## Results for films that contain tin: ionisation energy, electron affinity and band gap

The table below lists the ionisation energy, electron affinity and band gap of 9 films that contain tin. I calculated all values with HSE06@PBE in GPAW 26.7.0. I did not relax the structures again, as this had been done beforehand with PBEsol.

```
crystal           crystal structure              film  ionisation energy (eV)  electron affinity (eV)  band gap (eV)
ZnSnO3(001)                    C2/m             5.9 Å                    8.97                    5.42           3.55
Ge2SnC3(010)                   Imm2  10.0 Å, H-capped                    4.80                    2.02           2.78
GeSnO4(010)                    Cmmm            16.4 Å                    8.65                    6.22           2.43
BaSnS2(010)                  P2_1/c            18.0 Å                    4.07                    1.73           2.35
Sn3N4(0001)                  P6_3/m             3.4 Å                    6.92                    4.68           2.24
Sn2SeS(100)                  Pmn2_1             8.2 Å                    5.45                    3.91           1.54
Ge4SnTe3Se2(010)                 Cm             8.2 Å                    4.82                    3.83           0.99
Ge4SnTe5(010)                    Cm             8.4 Å                    4.64                    3.81           0.83
ZrPdSn(110)            half-Heusler             4.5 Å                    4.20                    3.49           0.72
```

Among these crystals, the electron affinity of GeSnO4(010) is largest, at 6.22 eV, while that of BaSnS2(010) is smallest, at 1.73 eV. Crystals with a higher ionisation energy mostly have a larger electron affinity as well. Not every pair follows this. For ZnSnO3(001) the ionisation energy is 8.97 eV and for GeSnO4(010) it is 8.65 eV, so ZnSnO3(001) has the higher ionisation energy, yet the electron affinity of ZnSnO3(001), 5.42 eV, is smaller than that of GeSnO4(010), 6.22 eV. The ionisation energy is nearly the same for Ge2SnC3(010) and Ge4SnTe3Se2(010) (4.80 eV and 4.82 eV), yet their electron affinities differ clearly: 2.02 eV and 3.83 eV.